Computed formation energy, static permittivity and electronic permittivity for crystals that contain calcium

Table 1 lists the formation energy, static permittivity and electronic permittivity of 7 crystals that contain calcium, calculated at the LDA level with the unnamed plane-wave code. The mean atomic mass is not a calculated quantity but follows directly from the chemical formula.

```
crystal   structure  mean atomic mass (u)  formation energy (eV/atom)  static relative permittivity  electronic relative permittivity
CaF2       fluorite                  26.0                      −4.221                           7.3                               2.4
CaBiAsO6       P312                  46.7                      −1.847                          11.7                               4.4
CaTiF6        Fm-3m                  25.2                      −3.849                           6.2                               2.2
CaZrF6        Fm-3m                  30.7                      −4.030                           5.7                               2.0
CaSiF6        Fm-3m                  22.8                      −3.756                           4.3                               1.9
CaHfF6        Fm-3m                  41.6                      −4.047                           5.5                               2.0
CaSnF6        Fm-3m                  34.1                      −3.251                           4.7                               2.0
```

A higher electronic permittivity is, for most entries, accompanied by a higher static permittivity.